Table of band gap and volume per atom: crystals of space group P-43m

This table holds the band gap and volume per atom of 9 crystals of space group P-43m. All values were computed in SIESTA 5.4.2 at the LDA level.

```
crystal,band gap (eV),volume per atom (Å³)
MgZn7Si4,0.00,16.35
In4AsN3,0.00,18.05
ZnCu3S4,0.00,17.20
Ga4P3N,0.00,17.42
Ti4CoIr3Sb4,0.86,18.03
Hf4CoIr3Sb4,1.27,19.45
Zr4CoIr3Sb4,1.28,19.81
Zn4SeS3,2.01,19.81
Ca4Cl5F3,5.03,19.54
```

For Ti4CoIr3Sb4 0.86 eV, Zr4CoIr3Sb4 1.28 eV, Hf4CoIr3Sb4 1.27 eV, where one element moves down its group, the band gap does not follow a single direction. As a tendency, the crystals with the larger volumes per atom are also those with the larger band gaps, with some exceptions. Zr4CoIr3Sb4 and Ca4Cl5F3 go the other way. Although the volume per atom of Zr4CoIr3Sb4 is larger (19.81 Å³ versus 19.54 Å³), its band gap of 1.28 eV is smaller than the 5.03 eV found for Ca4Cl5F3. Compare Hf4CoIr3Sb4 and Ca4Cl5F3. Their volumes per atom nearly match (19.45 Å³ against 19.54 Å³), while their band gaps are clearly apart (1.27 eV against 5.03 eV). Band gaps calculated with LDA are usually smaller than measured ones. Densities calculated with LDA are usually slightly too high, because the volumes come out slightly smaller than measured.